# Calculated surface energy, density of states near the Fermi level and mean nearest-neighbour distance of films with (10-11) faces

Each row of the table below is one of 14 films with (10-11) faces. The columns give the surface energy, density of states near the Fermi level and mean nearest-neighbour distance, which we calculated with PBE in the unnamed plane-wave code.

```
crystal          crystal structure    film  surface energy (J/m²)  DOS within 0.2 eV of the Fermi level (states/eV per atom)  mean nearest-neighbour distance (Å)
GeSb2Se4(10-11)               R-3m   3.5 Å                  0.233                                                      0.359                                2.621
Ga3Ge2(10-11)                 R-3m   7.9 Å                  0.342                                                      0.413                                2.744
PtAs2(10-11)                 P-3m1  15.7 Å                  0.483                                                      0.476                                2.503
Pt3Te4(10-11)                 R-3m  10.4 Å                  0.684                                                      0.525                                2.630
CuAu4(10-11)                  R-3m  10.1 Å                  0.913                                                      0.327                                2.730
NbFe6Ge6(10-11)             P6/mmm  11.5 Å                  1.375                                                      0.914                                2.484
ZrCo6Ge6(10-11)             P6/mmm   7.6 Å                  1.474                                                      0.805                                2.419
TiCo6Ge6(10-11)             P6/mmm  11.4 Å                  1.499                                                      0.740                                2.402
Zr(10-11)                      hcp  14.8 Å                  1.570                                                      1.324                                3.104
NiPd(10-11)                   R-3m   4.6 Å                  1.584                                                      1.804                                2.489
Ni6MoSi6(10-11)             P6/mmm   7.4 Å                  1.712                                                      0.622                                2.332
Ni4Pd(10-11)                  R-3m   8.9 Å                  1.863                                                      1.617                                2.442
Ni2Cu3(10-11)                 R-3m   4.4 Å                  1.883                                                      0.963                                2.390
Co6MoSi6(10-11)             P6/mmm   7.3 Å                  2.058                                                      0.804                                2.322
```

The largest mean nearest-neighbour distance in the table belonged to Zr(10-11), with 3.104 Å, and the smallest to Co6MoSi6(10-11), with 2.322 Å. The mean nearest-neighbour distance and the surface energy tended to move in opposite directions. Crystals whose mean nearest-neighbour distance was larger mostly had a surface energy that was lower. The trend did not hold for every pair. Zr(10-11) had the larger mean nearest-neighbour distance (3.104 Å against 2.503 Å), yet its surface energy (1.570 J/m²) was higher than that of PtAs2(10-11) (0.483 J/m²).